**Data for films that contain carbon: work function and surface energy**

For each of 10 films that contain carbon, the table gives the work function and surface energy as calculated with PBEsol in SIESTA.

```
crystal        crystal structure    film  work function (eV)  surface energy (J/m²)
Ta2C(11-20)            CdI2 type   7.7 Å                3.26                  3.959
TiTaC2(11-20)               R-3m   7.7 Å                3.79                  3.944
MoC(11-20)               WC type   8.7 Å                4.02                  3.898
TiTa2VC4(010)               C2/m   6.1 Å                4.03                  3.784
Nb2CN(100)                  Imm2   7.6 Å                3.68                  3.482
TiNbCN(11-20)                R3m   9.2 Å                3.38                  3.206
Hf4CN(100)                  Cmmm  11.3 Å                3.12                  2.749
CuRuBC(010)                 Amm2   7.0 Å                4.81                  2.340
Ti4CN(100)                 I-4m2   6.2 Å                3.06                  2.198
TaNbC2(110)               P4/mmm   8.9 Å                3.44                  1.865
```

The surface energy does not follow the work function in any consistent way here. TiNbCN(11-20) (work function 3.38 eV) and TaNbC2(110) (work function 3.44 eV) are nearly equal in work function but not in surface energy, which is 3.206 J/m² for TiNbCN(11-20) and 1.865 J/m² for TaNbC2(110). No crystal in the table exceeds Ta2C(11-20) in surface energy (3.959 J/m²), and none falls below TaNbC2(110) (1.865 J/m²).